# Calculated lattice parameter a and elastic constant C33 of crystals of space group R3m that contain iodine

The table below lists the lattice parameter a and elastic constant C33 of 6 crystals of space group R3m that contain iodine, which we calculate with PBE+D3(BJ) in VASP 6.6.1. The mean atomic mass needs no calculation, since the formula fixes it.

```
crystal	a (Å)	mean atomic mass (u)	C33 (GPa)
Mg2SbI	4.71	74	26.31
LuTlPI	4.04	134	29.52
Mg2AsI	4.40	63	33.24
Mg2PI	4.28	52	36.57
Zn2PI	4.04	72	44.13
ZrHfI2N2	3.69	92	54.91
```

ZrHfI2N2 shows the highest elastic constant C33 in the table, at 54.91 GPa, while Mg2SbI has the lowest, at 26.31 GPa. As a rule, where the elastic constant C33 is higher, the lattice parameter a is smaller. Compare Mg2PI with LuTlPI: Mg2PI has the higher elastic constant C33, 36.57 GPa against 29.52 GPa, while its lattice parameter a of 4.28 Å is larger than the 4.04 Å of LuTlPI. Going down a group in the series Mg2PI 36.57 GPa, Mg2AsI 33.24 GPa, Mg2SbI 26.31 GPa, the elastic constant C33 decreases at every step. The 3 crystals that contain magnesium have a mean elastic constant C33 of 32.04 GPa, the others one of 42.85 GPa.